### Films that contain tin: calculated ionisation energy, band gap and electron affinity

Calculated values only: ionisation energy, band gap and electron affinity of 10 films that contain tin, obtained with VASP 6.6.1 at the SCAN level. The crystal structures were relaxed beforehand with PBEsol.

| crystal | crystal structure | film | ionisation energy (eV) | band gap (eV) | electron affinity (eV) |
|---|---|---|---|---|---|
| GeSnN2(010) | Ima2 | 3.8 Å | 5.18 | 1.040 | 4.1 |
| SnS(010) | Pnma | 8.1 Å | 5.31 | 1.307 | 4.0 |
| Cd2SnO4(010) | – | 10 Å, Cd at the surface | 6.16 | 1.057 | 5.1 |
| PtSnS4(110) | Imma | 10.2 Å | 6.06 | 0.816 | 5.2 |
| SnSe(110) | rock salt | 8.4 Å | 4.65 | 0.856 | 3.8 |
| Sn2TeS(11-20) | R-3m | 8.5 Å | 4.62 | 0.786 | 3.8 |
| SnO2(001) | rutile | 9.6 Å | 6.95 | 1.068 | 5.9 |
| SnTe(001) | rock salt | 6.3 Å | 3.80 | 0.427 | 3.4 |
| SrSnS2(110) | – | 8 Å, Sn at the surface | 5.40 | 1.224 | 4.2 |
| CdGeSnO4(010) | – | 10 Å, Ge at the surface | 6.32 | 1.847 | 4.5 |

A larger band gap tends to come with a higher ionisation energy in this set. Compare SnS(010) with Cd2SnO4(010). The band gap of SnS(010) is 1.307 eV, that of Cd2SnO4(010) 1.057 eV, and yet the ionisation energy of SnS(010) (5.31 eV) is lower than that of Cd2SnO4(010) (6.16 eV). GeSnN2(010) is a further exception: its band gap of 1.040 eV is larger than the 0.816 eV of PtSnS4(110), yet its ionisation energy, 5.18 eV, is lower than that of PtSnS4(110) (6.06 eV). Averaged over the 3 crystals that contain oxygen, the band gap is 1.324 eV, against 0.922 eV for the rest. At 1.847 eV, the band gap of CdGeSnO4(010) is the largest in the set, while SnTe(001) sits at the bottom with 0.427 eV.